The table below lists the formation energy and minimum direct gap of 13 crystals that contain cadmium, calculated with PBEsol in SIESTA. Mean atomic masses were derived from the formulas, not obtained from the calculations.

| crystal | formation energy (eV/atom) | minimum direct gap (eV) | mean atomic mass (u) |
|---|---|---|---|
| Zn2CdSe2S (Imm2) | -0.635 | 1.27 | 72.2 |
| Zn2CdHg2Te5 (Imm2) | -0.224 | 0.28 | 128.2 |
| Mg3Cd2Se2S3 (R3m) | -1.046 | 1.82 | 55.2 |
| Hf2Cd3SnO9 (P3m1) | -1.999 | 0.39 | 63.8 |
| CdSe2 (Pa-3) | -0.321 | 0.86 | 90.1 |
| K4CdAs2 (R-3m) | -0.436 | 0.78 | 59.8 |
| Mg2CdHg3O6 (C2/m) | -1.300 | 1.48 | 71.6 |
| CdWPb2O6 (Imm2) | -1.655 | 2.61 | 80.7 |
| ZnCdSn4O6 (Cm) | -1.215 | 1.38 | 62.4 |
| CaZnCd2O4 (P3m1) | -1.622 | 0.62 | 49.3 |
| MgCd3O4 (P-4m2) | -1.467 | 0.23 | 53.2 |
| CdAu2SiS4 (I-42m) | -0.296 | 0.30 | 82.8 |
| MgCdSn2P4 (I-4) | -0.168 | 0.98 | 62.3 |

Of all entries, CdWPb2O6 has the largest minimum direct gap at 2.61 eV, while MgCd3O4 has the smallest at 0.23 eV. There is no evident trend linking minimum direct gap to formation energy in the data below.